Calculations with PBEsol, run in the unnamed plane-wave code, supply the electron–phonon coupling constant, maximum zone-centre phonon frequency without LO shift and density of the 8 crystals that contain aluminium in the table.

```
crystal       structure  electron–phonon coupling λ  max. phonon at Γ, no LO shift (cm⁻¹)  density (g/cm³)
Ti4AlInC2         P-6m2                        0.14                                   658              5.2
Ta2Al3Pt       P6_3/mmc                        0.14                                   543             11.6
TiNbAl4            Amm2                        0.26                                   373              4.4
Al2Ni             P-3m1                        0.27                                   362              4.6
Al3Ni2Ag         P4/mmm                        0.30                                   356              6.5
BaAl4            I4/mmm                        0.30                                   343              3.6
Al3Ag             P-6m2                        0.49                                   317              4.8
Al2Pt      antifluorite                        0.40                                   298              8.1
```

A higher maximum zone-centre phonon frequency without LO shift usually goes with a smaller electron–phonon coupling constant, although the trend is not strict. One exception involves Al3Ag and Al2Pt. Although Al3Ag has the higher maximum zone-centre phonon frequency without LO shift, with 317 cm⁻¹ against 298 cm⁻¹, its electron–phonon coupling constant of 0.49 is larger than that of Al2Pt, 0.40.